### Table of copper interstitials with maximum shift of a host atom and defect formation energy

What follows is a table of 8 copper interstitials. The maximum shift of a host atom and defect formation energy in it were calculated at the SevenNet-l3i5 level with SevenNet.

```
crystal    crystal structure                                                                       defect  max. shift of a host atom (Å)  defect formation energy (eV)
Si                  I4_1/amd   Cu interstitial, −0.8% biaxial strain in the (001) plane, cell of 33 atoms                          0.029                          1.21
Ge                   diamond                                            Cu interstitial, cell of 33 atoms                          0.072                          1.25
La2O3                  P-3m1                                            Cu interstitial, cell of 31 atoms                          0.298                          3.46
Si4SnC5                  R3m                                            Cu interstitial, cell of 41 atoms                          0.106                          3.09
NbSiC2                   R3m                                            Cu interstitial, cell of 29 atoms                          0.614                          1.43
In2SiGeO7                 Cm                                            Cu interstitial, cell of 34 atoms                          0.765                          2.39
Zn2SeS                 P-4m2                                            Cu interstitial, cell of 33 atoms                          0.084                          1.22
SrCeO3                  P3m1  Cu interstitial, −1.5% biaxial strain in the (0001) plane, cell of 46 atoms                          0.253                          2.16
```

There is a general tendency for the maximum shift of a host atom to be larger when the defect formation energy is higher, but it is a tendency, not a strict rule. The Cu interstitial in Si4SnC5 and the Cu interstitial in NbSiC2 go against the trend. The defect formation energy is higher for the Cu interstitial in Si4SnC5 (3.09 eV versus 1.43 eV), but the maximum shift of a host atom of the Cu interstitial in Si4SnC5 (0.106 Å) is smaller than that of the Cu interstitial in NbSiC2 (0.614 Å). In this set, the Cu interstitial in La2O3 has the highest defect formation energy, 3.46 eV, and the Cu interstitial in Si the lowest, 1.21 eV. The defects are neutral, and their energies are for atoms exchanged with the pure elements.